### Computed values of band gaps for crystals that contain aluminium

Calculations with mBJ in VASP yield the band gaps of 9 crystals that contain aluminium, which the table collects. The crystal structures had been relaxed beforehand with PBE. Mean atomic masses are given by the formula of each crystal and are not calculated results.

| crystal | structure | band gap (eV) | mean atomic mass (u) |
|---|---|---|---|
| AlPO4 | P3_121 | 8.488 | 20.33 |
| LuAlO3 | P6_3/mmc | 5.779 | 49.99 |
| La2YAl3O9 | Cmmm | 4.006 | 39.44 |
| AlGaIn2O6 | P-6m2 | 3.631 | 42.23 |
| CsAlTeSe | Fmmm | 2.850 | 91.62 |
| HfAl2SnO6 | P4/mmm | 2.434 | 44.72 |
| GaAlP2 | R3m | 2.414 | 39.66 |
| AlIn3P4 | Amm2 | 1.822 | 61.92 |
| YSc2AlN4 | R3m | 1.170 | 32.73 |

The band gap ranges from 1.170 eV for YSc2AlN4 to 8.488 eV for AlPO4. In this table, the band gap and the mean atomic mass are not related in any clear way. Averaged over the 5 crystals that contain oxygen, the band gap is 4.868 eV. Over the remaining crystals it is 2.064 eV.